Below are the gap between filled and empty levels and substitution energy of 9 point defects in crystals that contain boron. None of these numbers are measured. They come from r2SCAN+rVV10 calculations done in the unnamed code.

| crystal | crystal structure | defect | gap between filled and empty levels (eV) | substitution energy (eV) |
|---|---|---|---|---|
| AgBC4N4 | P-43m | Ga-doped, cell of 40 atoms | 4.4 | 1.2 |
| BaBBiS4 | P-1 | In-doped, cell of 42 atoms | 1.8 | 1.0 |
| AlInB2P4 | Amm2 | Si-doped, cell of 32 atoms | 0.0 | 1.5 |
| CuBSe2 | I-42d | S-doped, cell of 32 atoms | 1.6 | −0.6 |
| BN | P-6m2 | O-doped, cell of 48 atoms | 0.0 | 1.6 |
| SrSnB2O6 | R-3 | Bi-doped, cell of 40 atoms | 0.4 | 3.3 |
| BaGeB2O6 | R-3 | N-doped, cell of 40 atoms | 2.2 | 4.8 |
| BP | R3m | O-doped, cell of 50 atoms | 0.0 | 0.0 |
| GaBO3 | R-3c | Zn-doped, cell of 40 atoms | 0.0 | 6.5 |

For these crystals, knowing the gap between filled and empty levels does not help much in guessing the substitution energy.

Atoms are exchanged with the pure elements in these defect energies, and all defects are neutral.